### Table: maximum gap near the Fermi level and defect formation energy of aluminium vacancies

Below are the maximum gap near the Fermi level and defect formation energy of 8 aluminium vacancies. None of these values is measured: each was calculated with LDA, using Quantum ESPRESSO.

| crystal | crystal structure | defect | max. gap near the Fermi level (eV) | defect formation energy (eV) |
|---|---|---|---|---|
| YSc2AlN4 | R3m | Al vacancy, cell of 31 atoms | 0.372 | 8.23 |
| Al2GaInS6 | R3 | Al vacancy (site 2 of 2), cell of 29 atoms | 1.313 | 5.94 |
| Al3InN4 | Pm-3m | Al vacancy, cell of 31 atoms | 2.434 | 5.49 |
| Al4AsP3 | Amm2 | Al vacancy (next to 4 P), −1.2% biaxial strain in the (001) plane, cell of 31 atoms | 0.840 | 5.17 |
| LiAlSe2 | R-3m | Al vacancy, cell of 27 atoms | 1.539 | 4.60 |
| Al6Sb2As3P | Pmm2 | Al vacancy (site 1 of 6), cell of 23 atoms | 0.760 | 3.86 |
| Al3Sb2As | Imm2 | Al vacancy (next to 2 As and 2 Sb), cell of 29 atoms | 0.895 | 3.21 |
| Al3Ga3Sb5P | P3m1 | Al vacancy (site 1 of 3), cell of 35 atoms | 0.443 | 3.14 |

The Al vacancy in YSc2AlN4 has the highest defect formation energy in the table, at 8.23 eV, whereas the lowest defect formation energy belongs to the Al vacancy in Al3Ga3Sb5P, at 3.14 eV. In this table there is no clear relation between the maximum gap near the Fermi level and the defect formation energy. The 3 crystals that contain antimony have a mean defect formation energy of 3.40 eV, compared with 5.89 eV for the others.

The defects considered here carry no charge. Their energies are given for atoms exchanged with the pure elements.